Films that contain silicon: calculated mean nearest-neighbour distance, maximum atomic spin moment and density of states near the Fermi level

The table below lists the mean nearest-neighbour distance, maximum atomic spin moment and density of states near the Fermi level of 12 films that contain silicon, all of which were calculated with PBEsol in the unnamed plane-wave code.

| crystal | crystal structure | film | mean nearest-neighbour distance (Å) | max. spin moment of an atom (μB) | DOS within 0.2 eV of the Fermi level (states/eV per atom) |
|---|---|---|---|---|---|
| Ti3Mn3Rh3SiGe2(110) | – | 13 Å, Si at the surface | 2.5146 | 2.70 | 0.5 |
| FeMoSi2(001) | – | 9 Å, Mo at the surface | 2.3511 | 1.38 | 0.9 |
| LiLaFe2Si2(100) | – | 8 Å, Li at the surface | 2.3575 | 1.59 | 0.8 |
| CrFe2MoSi4(001) | – | 9 Å, Cr at the surface | 2.3493 | 2.55 | 0.8 |
| ThFe2SiC(100) | Cmcm | 5.8 Å | 2.0467 | 0.83 | 1.0 |
| Fe2Si(11-20) | P-3m1 | 3.9 Å | 2.3910 | 2.04 | 0.9 |
| Co3Ru3Si3Ge2Sn(100) | – | 14 Å, Sn at the surface | 2.3410 | 0.61 | 0.6 |
| Hf3TiTa2Si4(100) | – | 14 Å, Ti at the surface | 2.5460 | 0.10 | 0.7 |
| Mn2Fe5Si7(110) | – | 14 Å, Mn at the surface | 2.3494 | 1.41 | 0.5 |
| MnFePdSi(110) | F-43m | 8.2 Å | 2.4271 | 3.54 | 0.7 |
| Ti2VSi2Ge(010) | – | 9 Å, V at the surface | 2.5338 | 0.92 | 0.8 |
| CrCoSi2(001) | P2_1 | 9.0 Å | 2.3048 | 2.45 | 0.6 |

The maximum atomic spin moment ranges from 0.10 μB for Hf3TiTa2Si4(100) up to 3.54 μB for MnFePdSi(110). No consistent trend links the density of states near the Fermi level to the maximum atomic spin moment across these crystals. Taking the mean maximum atomic spin moment separately, we obtain 2.55 μB for the 3 crystals that contain manganese and 1.39 μB for all others.